Here are 6 crystals of space group Ama2 that contain oxygen with their band gap and lattice parameter a, calculated with PBE using VASP.

| crystal | band gap (eV) | a (Å) |
|---|---|---|
| MgCuO2 | 0.00 | 6.47 |
| MgCoO2 | 0.40 | 6.50 |
| MgZn2O3 | 1.55 | 5.68 |
| BaTiSnPbO6 | 2.77 | 7.86 |
| CaMgO2 | 3.06 | 7.08 |
| CaCO3 | 4.59 | 8.53 |

- Broadly speaking, a crystal with a larger band gap also has a larger lattice parameter a, but the pattern is not strict.
- Against this, MgZn2O3 has a larger band gap than MgCuO2 (1.55 eV against 0.00 eV), while its lattice parameter a is smaller: 5.68 Å against 6.47 Å.
- The largest lattice parameter a belongs to CaCO3 (8.53 Å), while MgZn2O3 has the smallest (5.68 Å).